For 13 crystals of space group P-3m1 I calculated the band gaps with HSE06@PBE, using GPAW 26.7.0, and the following table sets out the results. Before these calculations, the structures had been relaxed with another method, namely PBE. I have included the mean atomic mass, but it was not calculated in the same sense as the other columns. It comes from the formula alone.

| crystal | mean atomic mass (u) | band gap (eV) |
|---|---|---|
| Ca2NF | 28 | 2.5 |
| SrMg2N2 | 33 | 2.8 |
| SrMg2P2 | 40 | 2.2 |
| Li2HfN2 | 44 | 3.0 |
| SrMg2As2 | 57 | 2.0 |
| MgPb2F6 | 61 | 5.8 |
| SrMg2Sb2 | 76 | 1.5 |
| Ba2NF | 77 | 2.6 |
| Ge3Te2S | 84 | 0.6 |
| SrMg2Bi2 | 111 | 1.0 |
| Cs2RbGe3I9 | 114 | 1.0 |
| TlAu3O2 | 138 | 1.3 |
| CdPb2Te3 | 152 | 0.5 |

As a rough rule, the larger the band gap, the lower the mean atomic mass, with some exceptions. I would point to MgPb2F6 and Ca2NF as a case that goes against this. Although MgPb2F6 has the larger band gap (5.8 eV, compared with 2.5 eV), its mean atomic mass (61 u) is higher than that of Ca2NF (28 u). Splitting the table into the 3 crystals that contain fluorine and the rest, I find mean values of band gap of 3.6 eV and 1.6 eV. I find a fall in band gap at each step of SrMg2N2 2.8 eV, SrMg2P2 2.2 eV, SrMg2As2 2.0 eV, SrMg2Sb2 1.5 eV, SrMg2Bi2 1.0 eV, where one element is replaced by the one below it in the group. I find the largest band gap for MgPb2F6, at 5.8 eV, and the smallest for CdPb2Te3, at 0.5 eV.